The table lists the mean nearest-neighbour distance, density, minimum optical phonon frequency and formation energy of 16 crystals that contain arsenic, calculated with LDA in VASP 6.6.1.

```
crystal         structure  mean nearest-neighbour distance (Å)  density (g/cm³)  min. optical phonon at Γ (cm⁻¹)  formation energy (eV/atom)
AuSiAs       half-Heusler                                 2.65              8.7                            145.7                        0.19
B3SbAsP              P3m1                                 2.02              5.1                            104.9                        0.08
AlSbAsP               R3m                                 2.46              4.1                             42.4                       −0.04
Al3Sb3As5P           P3m1                                 2.51              4.5                            −32.3                       −0.04
AlTlAsP               R3m                                 2.47              5.7                             50.9                       −0.12
Ga4Sb2AsP             I-4                                 2.43              5.4                             65.3                       −0.22
FeSiAs       half-Heusler                                 2.36              6.5                            233.2                       −0.24
AlIn4As2P3            R3m                                 2.51              4.9                             34.6                       −0.25
AlGa4In3As8           R3m                                 2.46              5.4                             39.0                       −0.26
AlIn2As3             P3m1                                 2.52              5.2                             40.3                       −0.27
PdAs2                C2/c                                 2.41              7.5                             67.4                       −0.29
GaNiAs       half-Heusler                                 2.43              7.6                            177.3                       −0.33
Al2In3AsP4            R3m                                 2.43              4.2                             38.4                       −0.33
Al3GaSbAs3             Cm                                 2.46              4.3                             54.2                       −0.34
Al2InAs3            I-4m2                                 2.48              4.5                             62.1                       −0.37
TaNbAs2              Imm2                                 2.59             10.4                            135.1                       −0.69
```

The highest minimum optical phonon frequency in the table belongs to FeSiAs (233.2 cm⁻¹), the lowest minimum optical phonon frequency to Al3Sb3As5P (−32.3 cm⁻¹). A higher density mostly goes with a higher minimum optical phonon frequency, though not in every case.

The trend does not hold for AlGa4In3As8 and Al2InAs3, among others: AlGa4In3As8 has the higher density of the two (5.4 g/cm³ against 4.5 g/cm³) but a lower minimum optical phonon frequency (39.0 cm⁻¹ against 62.1 cm⁻¹). PdAs2 and GaNiAs nearly match in density (7.5 g/cm³, 7.6 g/cm³) but not in minimum optical phonon frequency (67.4 cm⁻¹, 177.3 cm⁻¹).

LDA usually gives volumes slightly smaller than measured, and so densities slightly too high. Negative entries in the phonon table denote imaginary frequencies. Such modes indicate that the structure is not stable in this form.